Gathered in the table are 11 crystals of space group Imma, together with their net spin moment per atom, density of states near the Fermi level and degree of spin polarisation near the Fermi level as calculated with VASP 6.6.1 using PBEsol. Mean atomic masses are included for reference and follow from the formulas rather than from any calculation.

| crystal | net moment per atom (μB) | mean atomic mass (u) | DOS within 0.2 eV of the Fermi level (states/eV per atom) | degree of spin polarisation (%) |
|---|---|---|---|---|
| LaFeO3 | 0.576 | 48.6 | 0.546 | 64 |
| CuSnO2 | 0.075 | 53.6 | 0.460 | 12 |
| TiMnCo | 0.225 | 53.9 | 1.250 | 12 |
| NiBiO3 | 0.082 | 63.1 | 0.424 | 11 |
| YMnCo | 0.824 | 67.6 | 1.035 | 9 |
| VSe2 | 0.333 | 69.6 | 0.390 | 94 |
| HfMnCo | 0.387 | 97.5 | 1.127 | 6 |
| LuCoRh | 0.179 | 112.3 | 1.058 | 22 |
| CoIrMo | 0.352 | 115.7 | 1.330 | 32 |
| TaCoIr | 0.233 | 144.0 | 1.274 | 17 |
| CoIrW | 0.327 | 145.0 | 1.273 | 31 |

CuSnO2 has the smallest net spin moment per atom in the table, 0.075 μB, whereas that of YMnCo, 0.824 μB, is the largest. The net spin moments per atom do not follow the densities of states near the Fermi level in any recognisable way across these crystals.